This page gathers maximum atomic spin moment, distance to the site's neighbours and change in volume per atom for 15 point defects in crystals that contain oxygen. None of these numbers are measured. They come from r2SCAN calculations run in the unnamed plane-wave code.

\begin{tabular}{lrrrrr}
\hline
crystal & crystal structure & defect & max. spin moment of an atom (μB) & mean distance to neighbours (Å) & change in volume (\%) \\
\hline
K2CO3 & C2/c & 8.33\% B & 0.2 & 1.358 & 0.40 \\
WO3 & P6/mmm & 16.7\% Mn & 2.3 & 1.869 & -1.77 \\
YTaO4 & C2/c & 12.5\% Mo & 0.5 & 1.874 & -0.07 \\
TiO2 & C2/m & 6.25\% N & 0.6 & 1.885 & 0.85 \\
SiO2 & P4\_12\_12 & 12.5\% Nb & 0.4 & 1.907 & 11.72 \\
ScVO4 & I4\_1/amd & Hf-doped, cell of 48 atoms & 0.1 & 1.929 & 2.03 \\
CoPdO2 & R-3m & 14.3\% Fe & 3.4 & 1.932 & -0.28 \\
Na2NiO2 & Immm & Cu-doped, cell of 35 atoms & 0.6 & 1.948 & 0.89 \\
NbGaO4 & C2/m & 16.7\% Zn & 0.2 & 2.043 & 0.64 \\
LiCr3O8 & Pnnm & Mg-doped, cell of 48 atoms & 2.3 & 2.076 & -0.11 \\
Sc2O3 & C2/m & Ti-doped, cell of 45 atoms & 0.7 & 2.083 & -0.51 \\
SiGe3O8 & C2 & 8.33\% Bi & 0.2 & 2.100 & 3.00 \\
ScSbO4 & I-4 & Cd-doped, cell of 48 atoms & 0.2 & 2.123 & -3.04 \\
Li2MnO3 & C2/m & P-doped, cell of 36 atoms & 2.5 & 2.291 & 5.55 \\
CaTiO3 & Pnma & P-doped, cell of 40 atoms & 0.4 & 2.306 & 5.06 \\
\hline
\end{tabular}

We do not see any clear link between change in volume per atom and maximum atomic spin moment for these crystals. The largest change in volume per atom in the table belongs to SiO2 with 12.5% Nb (11.72 %). The smallest change in volume per atom belongs to Cd-doped ScSbO4 (−3.04 %).